The rows hold 15 point defects in crystals that contain sulfur. Their change in volume per atom and distance to the site's neighbours are calculated values, obtained with PET-OMat-S+D3(BJ) in UPET.

```
crystal,crystal structure,defect,change in volume (%),mean distance to neighbours (Å)
Lu4S5O,C2,20% As,2.426,2.844
ZnHgSeS,P3m1,"Bi-doped, cell of 36 atoms",3.107,2.791
HfSnS4,P-3m1,"In-doped, cell of 24 atoms",0.650,2.612
WMoS4,P-3m1,"Bi-doped, cell of 48 atoms",2.193,2.658
MoS2,R3m,3.12% As,-0.136,2.560
CdHgTeS,Cm,"25% Ga, +1.5% biaxial strain in the (11-20) plane",-1.680,2.519
Mg4Te2SeS,Amm2,"Br-doped, cell of 32 atoms",2.304,2.862
Mg3CdS4,R3m,"In-doped, −1.5% biaxial strain in the (111) plane, cell of 32 atoms",-0.194,2.479
Hf2Sn2Se5S3,Pm,"Bi-doped, cell of 24 atoms",4.198,3.046
Mo4Te3SeS4,P3m1,8.33% V,-0.556,2.386
Hf2Se3S,P3m1,"As-doped, cell of 24 atoms",-0.011,2.638
Hf5Se2S8,P-3m1,"I-doped, cell of 45 atoms",0.707,2.943
MgS,P6_3mc,"Al-doped, cell of 48 atoms",-0.702,2.280
Zn6TeS5,P3m1,"Br-doped, cell of 48 atoms",1.675,2.650
AlPS4,I222,25% I,13.902,2.839
```

At the top for change in volume per atom stands AlPS4 with 25% I, with 13.902 %. At the bottom stands CdHgTeS with 25% Ga, with -1.680 %. Crystals with a larger distance to the site's neighbours tend to have a larger change in volume per atom. I-doped Hf5Se2S8 breaks the tendency. With 2.943 Å, its distance to the site's neighbours is larger than the 2.791 Å of Bi-doped ZnHgSeS. Its change in volume per atom of 0.707 % is smaller than the 3.107 % of Bi-doped ZnHgSeS. Here too the tendency fails. The distance to the site's neighbours of CdHgTeS with 25% Ga (2.519 Å) is larger than that of Mo4Te3SeS4 with 8.33% V (2.386 Å), but the change in volume per atom of CdHgTeS with 25% Ga (-1.680 %) is smaller than that of Mo4Te3SeS4 with 8.33% V (-0.556 %). In distance to the site's neighbours, Lu4S5O with 20% As and AlPS4 with 25% I are close, at 2.844 Å and 2.839 Å. In change in volume per atom they are far apart, at 2.426 % and 13.902 %.